Table of shear modulus and elastic constant C11 for crystals with the half-Heusler structure

This table holds calculated shear modulus and elastic constant C11 for 15 crystals with the half-Heusler structure. The method is LDA, the program GPAW.

```
crystal  shear modulus (GPa)  C11 (GPa)
LuHgSn                     3         76
YCdPb                      9         69
CaLiBi                    15         54
MgAgSn                    27         99
MgZnSn                    28         92
LuZnSn                    32        134
ScRhSe                    41        180
LiAlGe                    54        127
ZrAlAu                    61        204
ScPtSb                    61        199
TiRhSb                    62        240
TiAlAu                    62        199
TiCoBi                    64        268
HfAlAu                    66        213
TiIrSb                    69        264
```

The shear modulus mostly rises with the elastic constant C11: a higher elastic constant C11 tends to mean a higher shear modulus. Compare LuHgSn with CaLiBi: elastic constant C11 76 GPa against 54 GPa, shear modulus 3 GPa against 15 GPa. The elastic constant C11 of LuHgSn is higher, and still its shear modulus is lower. For the 4 crystals that contain tin, the mean shear modulus is 22 GPa. For the rest it is 51 GPa. At 69 GPa, the shear modulus of TiIrSb is the highest in the table. At 3 GPa, that of LuHgSn is the lowest.